For 7 crystals with the Heusler structure that contain phosphorus, we calculated the lattice parameter a, formation energy, elastic constant C12 and elastic constant C11 with PBEsol, using VASP. The results are collected in the table below.

```json
[
  {"crystal": "CsK2P", "a (Å)": 8.0487, "formation energy (eV/atom)": -0.185, "C12 (GPa)": 13, "C11 (GPa)": 26.52},
  {"crystal": "NaLi2P", "a (Å)": 6.2046, "formation energy (eV/atom)": -0.557, "C12 (GPa)": 24, "C11 (GPa)": 73.84},
  {"crystal": "KNa2P", "a (Å)": 7.1628, "formation energy (eV/atom)": -0.273, "C12 (GPa)": 17, "C11 (GPa)": 42.03},
  {"crystal": "Ba2AuP", "a (Å)": 7.7328, "formation energy (eV/atom)": -0.893, "C12 (GPa)": 24, "C11 (GPa)": 84.23},
  {"crystal": "Ca2AuP", "a (Å)": 7.0485, "formation energy (eV/atom)": -0.916, "C12 (GPa)": 26, "C11 (GPa)": 130.95},
  {"crystal": "Sr2AuP", "a (Å)": 7.4177, "formation energy (eV/atom)": -0.887, "C12 (GPa)": 22, "C11 (GPa)": 108.73},
  {"crystal": "CsNa2P", "a (Å)": 7.5166, "formation energy (eV/atom)": -0.180, "C12 (GPa)": 12, "C11 (GPa)": 46.24}
]
```

Among these crystals, CsNa2P has the highest formation energy, -0.180 eV/atom, and Ca2AuP the lowest, -0.916 eV/atom. In general, the elastic constant C12 is lower where the formation energy is higher, with some exceptions. An example that departs from the trend is NaLi2P. Its formation energy of -0.557 eV/atom lies above the -0.887 eV/atom of Sr2AuP, yet its elastic constant C12 is higher: 24 GPa against 22 GPa.